The following values of band gap and volume per atom for 6 crystals that contain lanthanum are calculated, not measured. The calculations used PBE as implemented in Quantum ESPRESSO.

| crystal | band gap (eV) | volume per atom (Å³) |
|---|---|---|
| KLaZrTiO6 (P2/m) | 2.1 | 13.268 |
| LaScO3 (P6_3/mmc) | 3.3 | 15.291 |
| La4Zn8As3PC4 (I4mm) | 0.0 | 19.146 |
| LaNbSi2O8 (I-4m2) | 2.3 | 12.104 |
| LaFe4As12 (Im-3) | 0.0 | 17.266 |
| LaGa6 (Pm-3m) | 0.0 | 29.673 |

On the whole, the band gap tends to be smaller where the volume per atom is larger. The tendency does not hold for LaScO3 and KLaZrTiO6. Although LaScO3 has a larger volume per atom (15.291 Å³, against 13.268 Å³ for KLaZrTiO6), its band gap of 3.3 eV is larger than the 2.1 eV of KLaZrTiO6. Splitting the table, the 3 crystals that contain oxygen give a mean band gap of 2.6 eV, while the others give 0.0 eV.

As is usual for PBE, the calculated band gaps are likely to be smaller than those measured. As PBE generally overestimates volumes slightly, the densities given here are likely to be a little too low.